**Calculated band gaps of crystals of space group P-3m1 that contain oxygen**

This table holds calculated band gaps for 12 crystals of space group P-3m1 that contain oxygen. The calculations used HSE06 as implemented in VASP. Structures: relaxed with PBE before these calculations. Unlike the other columns, the mean atomic mass follows directly from the formula.

| crystal | mean atomic mass (u) | band gap (eV) |
|---|---|---|
| CsAu3O2 | 126 | 3.135 |
| Ti2SnPb3O9 | 65 | 3.553 |
| CsCu3O2 | 59 | 2.838 |
| HfAl2PbO6 | 54 | 2.321 |
| Ba3SrMn4O12 | 46 | 2.186 |
| Y2O3 | 45 | 5.739 |
| LaYSc2O6 | 41 | 4.903 |
| LaYAl2O6 | 38 | 4.987 |
| Sc2GaInO6 | 37 | 3.503 |
| LaScAl2O6 | 33 | 5.079 |
| K3Cr2AgO8 | 33 | 3.599 |
| K3Cr2CuO8 | 29 | 2.257 |

The mean atomic mass and the band gap show no consistent connection here. The 3 crystals that contain yttrium have a mean band gap of 5.210 eV, the others one of 3.163 eV. For Y2O3 the band gap is 5.739 eV, the largest band gap listed. For Ba3SrMn4O12 it is 2.186 eV, the smallest band gap listed.